The table lists the effective electron masses of 16 crystals that contain zirconium, calculated with GLLB-SC in GPAW. All crystal structures had first been relaxed with PBEsol. Unlike the other columns, the mean atomic mass comes from the formula, not from the calculations.

```
crystal                    electron mass (mₑ)  mean atomic mass (u)
ZrPbSeO2 (P4/mmm)                       0.163                 81.88
ZrSi2O6 (C222)                          0.652                 27.04
ZrGeO4 (P-4m2)                          0.334                 37.98
Zr2SiGe3N8 (Cm)                         0.193                 38.61
ZrTiS4 (I-4)                            1.176                 44.56
ZrHfTi2S8 (Pm)                          0.489                 51.83
ZrTiPb2O6 (P4mm)                        1.069                 64.95
ZrSi2C3 (P6_3mc)                        0.612                 30.57
SrZrO3 (cubic perovskite)               0.593                 45.37
ZrSnPb2O6 (P4mm)                        0.400                 72.03
ZrSnS4 (I-4)                            0.659                 56.36
Zr2Si3GeN8 (R3m)                        0.236                 32.24
ZrWMoO8 (Cm)                            1.272                 45.36
ZrSnSe4 (I-4)                           0.607                 87.64
ZrPdSn (half-Heusler)                   0.431                105.45
ZrGePb2N4 (Cm)                          0.579                 79.29
```

- At 1.272 mₑ, the effective electron mass of ZrWMoO8 is the largest. At 0.163 mₑ, that of ZrPbSeO2 is the smallest.
- The mean atomic mass gives no clear guide to the effective electron mass here.
- The mean effective electron mass is 0.911 mₑ among the 3 crystals that contain titanium and 0.518 mₑ among the rest.
- The mean atomic mass of SrZrO3, 45.37 u, is close to that of ZrWMoO8, 45.36 u. The effective electron mass is not: 0.593 mₑ for SrZrO3, 1.272 mₑ for ZrWMoO8.

Whether all these crystals can be made is not shown by such calculations, and some of them exist only on paper.